**On the maximum zone-centre phonon frequency without LO shift, lattice parameter a, minimum direct gap and minimum optical phonon frequency of crystals of space group P-4m2**

For 9 crystals of space group P-4m2, maximum zone-centre phonon frequency without LO shift, lattice parameter a, minimum direct gap and minimum optical phonon frequency were calculated with r2SCAN+D3(BJ)-ATM in the unnamed code and are tabulated below.

| crystal | max. phonon at Γ, no LO shift (cm⁻¹) | a (Å) | minimum direct gap (eV) | min. optical phonon at Γ (cm⁻¹) |
|---|---|---|---|---|
| Al2Ga3InN6 | 798 | 3.1971 | 1.92 | 94.5 |
| ScNbO4 | 670 | 3.4862 | 2.60 | -149.8 |
| YNbO4 | 664 | 3.5639 | 2.52 | -203.9 |
| LuNbO4 | 661 | 3.5409 | 2.36 | -184.9 |
| ZnCdO2 | 515 | 3.3539 | 0.37 | 95.6 |
| Al3CuP2Se2 | 459 | 3.8785 | 1.20 | 64.0 |
| CdZnS2 | 313 | 3.9394 | 1.96 | 69.0 |
| ZnCdSe2 | 202 | 4.1290 | 1.34 | 53.1 |
| ZnCdTe2 | 171 | 4.4395 | 1.40 | 43.7 |

Crystals whose minimum direct gap is larger tend to have a lower minimum optical phonon frequency. One case against the tendency is Al2Ga3InN6 versus Al3CuP2Se2: minimum direct gap 1.92 eV against 1.20 eV, but minimum optical phonon frequency 94.5 cm⁻¹ against 64.0 cm⁻¹, so the minimum optical phonon frequency of Al2Ga3InN6 is higher. Likewise, CdZnS2 has a larger minimum direct gap than ZnCdSe2 (1.96 eV versus 1.34 eV) but a higher minimum optical phonon frequency (69.0 cm⁻¹ versus 53.1 cm⁻¹).

Frequencies listed as negative are imaginary. Their presence means the structure is not stable in this form.